## Crystals of space group P4/mmm that contain oxygen: minimum direct gap and volume per atom

Using the unnamed code with r2SCAN, we computed the minimum direct gap and volume per atom of 13 crystals of space group P4/mmm that contain oxygen. The results are listed in the table.

```
crystal,minimum direct gap (eV),volume per atom (Å³)
LaLuAl2O6,3.976,10.312
Ba2ZrSnO6,3.317,14.491
Sr2TiSnO6,2.764,12.671
KTi2BiO6,2.629,11.824
Li2TaNbO6,2.537,12.153
RbCa2Nb3O10,2.532,14.365
Na2TaNbO6,2.496,12.291
SrTi2PbO6,2.431,12.058
K2TaNbO6,2.400,12.735
BaSrTi2O6,2.278,12.333
HfTi2Pb3O9,1.952,12.870
Sr2NbAlO6,1.478,12.038
BaTiAl2O6,1.050,10.276
```

Ba2ZrSnO6 had the largest volume per atom of all the crystals, 14.491 Å³, whereas the volume per atom of BaTiAl2O6 was the smallest, 10.276 Å³. I looked for a link between volume per atom and minimum direct gap but found none that was clear in these data. The mean volume per atom was 10.875 Å³ for the 3 crystals that contain aluminium and 12.779 Å³ for the remaining ones.